**Computed formation energy, mean nearest-neighbour distance and effective electron mass of crystals that contain oxygen**

Calculations with r2SCAN in VASP 6.6.1 were carried out for 7 crystals that contain oxygen. The table lists the resulting formation energy, mean nearest-neighbour distance and effective electron mass.

```
crystal     structure  formation energy (eV/atom)  mean nearest-neighbour distance (Å)  electron mass (mₑ)
K2O            rutile                     -1.1201                                2.654               0.417
Cs2Rb2Br2O     I4/mmm                     -1.6434                                2.965               0.432
LuMg2TaO6      P4/mmm                     -2.5685                                2.112               0.270
Ca3AsPO8          R3m                     -2.8240                                1.772               0.522
Sr3HfGeO7        I4mm                     -3.0997                                2.101               0.537
Hf3SnO8         P-4m2                     -3.3380                                2.039               0.473
MgSc2HfO6        Imm2                     -3.5312                                2.013               0.948
```

The upper end of the formation energy range was -1.1201 eV/atom, for K2O. The lower end was -3.5312 eV/atom, for MgSc2HfO6. A larger effective electron mass mostly went together with a lower formation energy. The trend did not hold for K2O compared with LuMg2TaO6. Although K2O had the larger effective electron mass (0.417 mₑ versus 0.270 mₑ), its formation energy (-1.1201 eV/atom) was higher than that of LuMg2TaO6 (-2.5685 eV/atom). A mean formation energy of -3.3230 eV/atom was found for the 3 crystals that contain hafnium, compared with -2.0390 eV/atom for the remainder.